### Computed mean nearest-neighbour distance and density for a set of crystals that contain calcium

The table below lists the mean nearest-neighbour distance and density of 9 crystals that contain calcium, calculated with MACE-MPA-0 in MACE. Unlike the other columns, the mean atomic mass is not a result of the calculations but is obtained from the formula of each crystal.

| crystal | mean nearest-neighbour distance (Å) | mean atomic mass (u) | density (g/cm³) |
|---|---|---|---|
| Ca3Au (Pnma) | 3.033 | 79.30 | 4.0 |
| Ba2CaPbO (P4/mmm) | 2.862 | 107.59 | 5.8 |
| CaCuSb (P6_3/mmc) | 2.814 | 75.13 | 5.3 |
| Ca2MgSe3 (Cc) | 2.690 | 56.90 | 2.9 |
| CaClF (P4/nmm) | 2.569 | 31.51 | 3.0 |
| RbCaHfNbO6 (F-43m) | 2.201 | 49.29 | 5.9 |
| Ca2Mg2OF6 (Pmmn) | 2.108 | 23.52 | 3.0 |
| CaMnO3 (Pnma) | 2.021 | 28.60 | 4.3 |
| Ca2GeO4 (I4/mmm) | 2.007 | 30.97 | 4.2 |

On the whole, a higher mean atomic mass is accompanied by a larger mean nearest-neighbour distance. Ca2GeO4 and Ca2Mg2OF6 go against this tendency. Ca2GeO4 has the higher mean atomic mass of the two (30.97 u against 23.52 u). Yet its mean nearest-neighbour distance is smaller: 2.007 Å against 2.108 Å. Ca3Au shows the largest mean nearest-neighbour distance in the set, 3.033 Å, while the smallest mean nearest-neighbour distance, 2.007 Å, is found for Ca2GeO4.